This table holds calculated mean nearest-neighbour distance, density and formation energy for 13 crystals of two elements. The method was PBEsol, run in VASP 6.6.1. Unlike the other columns, the mean atomic mass is fixed by the formula. It was not calculated.

```json
[
  {"crystal": "SiGe2 (fluorite)", "mean nearest-neighbour distance (Å)": 2.658, "density (g/cm³)": 5.0, "formation energy (eV/atom)": 0.3397, "mean atomic mass (u)": 57.8},
  {"crystal": "MoB4 (Immm)", "mean nearest-neighbour distance (Å)": 1.860, "density (g/cm³)": 5.5, "formation energy (eV/atom)": -0.2121, "mean atomic mass (u)": 27.8},
  {"crystal": "Ge2C (Imma)", "mean nearest-neighbour distance (Å)": 1.903, "density (g/cm³)": 5.8, "formation energy (eV/atom)": 0.5315, "mean atomic mass (u)": 52.4},
  {"crystal": "NbP2 (P6/mmm)", "mean nearest-neighbour distance (Å)": 2.524, "density (g/cm³)": 6.0, "formation energy (eV/atom)": -0.0135, "mean atomic mass (u)": 51.6},
  {"crystal": "In5Sn (R32)", "mean nearest-neighbour distance (Å)": 3.267, "density (g/cm³)": 7.4, "formation energy (eV/atom)": 0.0073, "mean atomic mass (u)": 115.5},
  {"crystal": "Sn6C5 (C2/m)", "mean nearest-neighbour distance (Å)": 2.349, "density (g/cm³)": 7.7, "formation energy (eV/atom)": 1.1309, "mean atomic mass (u)": 70.2},
  {"crystal": "Sn3Pb (Cu3Au type)", "mean nearest-neighbour distance (Å)": 3.383, "density (g/cm³)": 8.5, "formation energy (eV/atom)": -0.0004, "mean atomic mass (u)": 140.8},
  {"crystal": "SrBi2 (Cmcm)", "mean nearest-neighbour distance (Å)": 3.307, "density (g/cm³)": 8.7, "formation energy (eV/atom)": -0.6406, "mean atomic mass (u)": 168.5},
  {"crystal": "CoCu (Cm)", "mean nearest-neighbour distance (Å)": 2.418, "density (g/cm³)": 9.4, "formation energy (eV/atom)": 0.1354, "mean atomic mass (u)": 61.2},
  {"crystal": "Mo3O (P-31c)", "mean nearest-neighbour distance (Å)": 2.155, "density (g/cm³)": 9.6, "formation energy (eV/atom)": -0.3265, "mean atomic mass (u)": 76.0},
  {"crystal": "Hf4Al3 (P6/mmm)", "mean nearest-neighbour distance (Å)": 2.750, "density (g/cm³)": 10.1, "formation energy (eV/atom)": -0.3984, "mean atomic mass (u)": 113.6},
  {"crystal": "HfGa (WC type)", "mean nearest-neighbour distance (Å)": 2.900, "density (g/cm³)": 11.0, "formation energy (eV/atom)": -0.2841, "mean atomic mass (u)": 124.1},
  {"crystal": "Pd4Mo (I4/m)", "mean nearest-neighbour distance (Å)": 2.701, "density (g/cm³)": 11.9, "formation energy (eV/atom)": -0.1248, "mean atomic mass (u)": 104.3}
]
```

Crystals with a higher mean atomic mass mostly have a larger mean nearest-neighbour distance as well. Mo3O is an exception. Its mean atomic mass is higher than that of SiGe2, 76.0 u against 57.8 u. Yet its mean nearest-neighbour distance is smaller, 2.155 Å against 2.658 Å. The mean atomic mass is almost equal for Ge2C (52.4 u) and NbP2 (51.6 u). The mean nearest-neighbour distance is not: 1.903 Å for Ge2C, 2.524 Å for NbP2.